## Effective hole mass and band gap of crystals that contain selenium

We use SIESTA 5.4.2 with PBEsol to calculate the effective hole mass and band gap of 8 crystals that contain selenium. The table shows the results. The crystal structures come from an earlier relaxation with PBE+D3(BJ). The column for mean atomic mass needs no calculation, since the formula alone determines it. The band gaps here come from PBEsol, which usually underestimates them relative to measurement.

| crystal | structure | mean atomic mass (u) | hole mass (mₑ) | band gap (eV) |
|---|---|---|---|---|
| Hf4SeS7 | P3m1 | 85 | 0.29 | 0.4 |
| Mo2Se3S | P-6m2 | 77 | 1.04 | 0.4 |
| WMoTe2Se2 | P-6m2 | 115 | 0.60 | 0.5 |
| In4SeS3 | P3m1 | 79 | 0.20 | 0.6 |
| Sn4SeS7 | P3m1 | 65 | 0.56 | 0.7 |
| W2SeS3 | Cm | 90 | 0.65 | 0.8 |
| Al4SeS3 | P3m1 | 35 | 0.54 | 1.2 |
| Ga4SeS3 | P3m1 | 57 | 0.34 | 1.4 |

Mo2Se3S has the largest effective hole mass in the table (1.04 mₑ), and In4SeS3 has the smallest effective hole mass (0.20 mₑ). The mean atomic mass does not follow the effective hole mass in any clear way here. The series Al4SeS3 0.54 mₑ, Ga4SeS3 0.34 mₑ, In4SeS3 0.20 mₑ replaces one element by the next one down its group, and each step lowers the effective hole mass.